Calculations with RPBE in VASP 6.6.1 give the electron affinity and minimum direct gap for the 6 films with (100) faces that contain oxygen in the table below. The crystal structures used here had been relaxed beforehand with PBE.

```
crystal,crystal structure,film,electron affinity (eV),minimum direct gap (eV)
Al2O3(100),C2/m,17.4 Å,2.418,4.476
HfO2(100),P4_2/nmc,7.2 Å,1.943,3.806
SiGeO4(100),Cmmm,15.3 Å,5.244,2.577
LaCuSO(100),P4/nmm,4.0 Å,2.751,1.379
SnO2(100),P4_2/nmc,7.2 Å,6.183,0.565
CuBiSeO(100),P4/nmm,7.9 Å,3.600,0.558
```

Crystals with a larger electron affinity mostly have a smaller minimum direct gap. Al2O3(100) and HfO2(100) go against this. Although Al2O3(100) has the larger electron affinity of the two (2.418 eV and 1.943 eV), its minimum direct gap of 4.476 eV is larger than the 3.806 eV of HfO2(100). The electron affinity is largest for SnO2(100), at 6.183 eV, and smallest for HfO2(100), at 1.943 eV.